For 11 crystals of four elements, we calculated the formation energy and Young's modulus with PET-MAD-S 1.6, using UPET, and the results are collected in the table below.

| crystal | formation energy (eV/atom) | Young's modulus (GPa) |
|---|---|---|
| Ge4Te3SeS4 (R3m) | -0.104 | 33 |
| Ga2InBi2As (I-4m2) | -0.108 | 60 |
| Hg4PTe2Br (Pmm2) | -0.198 | 25 |
| W3Mo3B2P2 (Amm2) | -0.229 | 237 |
| Al2Ga2Sb3As (Fmm2) | -0.301 | 77 |
| Ta2NbW2C5 (R-3m) | -0.341 | 366 |
| MgZn2AsP (P3m1) | -0.445 | 83 |
| Al3Ga2AsP4 (R3m) | -0.628 | 116 |
| ScVSbP (P6_3mc) | -0.872 | 169 |
| ZrSi3Ge2N8 (Pm) | -0.881 | 91 |
| Ti3VC2N2 (Cm) | -1.405 | 419 |

There is a broad tendency for the Young's modulus to be lower in crystals whose formation energy is higher. Compare Ta2NbW2C5 with ZrSi3Ge2N8. The formation energy is higher for Ta2NbW2C5 (-0.341 eV/atom against -0.881 eV/atom), but the Young's modulus of Ta2NbW2C5 is higher (366 GPa against 91 GPa). W3Mo3B2P2 and MgZn2AsP likewise do not follow the pattern: with a formation energy of -0.229 eV/atom, W3Mo3B2P2 lies above MgZn2AsP at -0.445 eV/atom, but the Young's modulus of W3Mo3B2P2, 237 GPa, is higher than the 83 GPa found for MgZn2AsP. The highest formation energy in the table belongs to Ge4Te3SeS4 (-0.104 eV/atom), and the lowest belongs to Ti3VC2N2 (-1.405 eV/atom). Whether all of these crystals can be made is not something these calculations reveal, and some of them have so far existed only on paper.